# The Poisson's ratio, elastic constant C13 and elastic constant C44 of crystals that contain indium

In the following table, 15 crystals that contain indium are compared by their Poisson's ratio, elastic constant C13 and elastic constant C44, each value calculated with r2SCAN in GPAW.

```
crystal,Poisson's ratio,C13 (GPa),C44 (GPa)
InAgS2 (I-42d),0.390,54,18.84
InCd2CuS4 (I-42m),0.357,59,30.67
In2CdSnAs4 (I-42m),0.293,45,37.09
In2AsP (P3m1),0.288,34,25.84
InP (wurtzite),0.286,36,28.41
InTlSe2 (I4/mcm),0.285,15,12.08
In2CdSe4 (I-4),0.280,25,23.35
ZnIn2S4 (P-42m),0.279,37,34.58
AlIn2As3 (P3m1),0.277,34,29.22
InSb (wurtzite),0.276,20,18.13
GaInAs2 (I-42d),0.263,49,47.98
InTlTe2 (I4/mcm),0.262,14,13.54
AlGaInSb3 (P3m1),0.261,26,25.56
Ga5InAs6 (P3m1),0.248,35,37.86
GaIn3H12 (R-3m),0.185,11,21.68
```

In most cases, a crystal with a higher elastic constant C13 also has a higher elastic constant C44. Against this trend, InAgS2 has a higher elastic constant C13 than AlIn2As3 (54 GPa and 34 GPa), but an elastic constant C44 that is lower, 18.84 GPa as opposed to 29.22 GPa. Averaged over the 3 crystals that contain sulfur, the elastic constant C13 is 50 GPa. For the remaining crystals the mean is 29 GPa. With 59 GPa, InCd2CuS4 shows the highest elastic constant C13 of the set, whereas GaIn3H12, at 11 GPa, shows the lowest elastic constant C13.